Table of lattice parameter a and minimum direct gap for crystals with the zinc-blende structure

This table gives lattice parameter a and minimum direct gap for 8 crystals with the zinc-blende structure. None of these values are measured. They come from AM05 calculations carried out in Quantum ESPRESSO 7.5.

```
crystal	a (Å)	minimum direct gap (eV)
AlP	5.4832	3.1
GaP	5.4519	1.8
AlSb	6.1668	1.5
AlAs	5.6895	1.9
RuSi	5.2566	0.5
MgO	4.5885	3.5
BN	3.6034	8.9
SiC	4.3618	4.4
```

The lattice parameter a and the minimum direct gap tend to move in opposite directions here: a larger lattice parameter a usually comes with a smaller minimum direct gap. AlAs and RuSi go against this trend. AlAs has the larger lattice parameter a of the two (5.6895 Å against 5.2566 Å), yet its minimum direct gap (1.9 eV) is larger than that of RuSi (0.5 eV). Of all the crystals listed, BN has the largest minimum direct gap, at 8.9 eV. The smallest value belongs to RuSi, at 0.5 eV.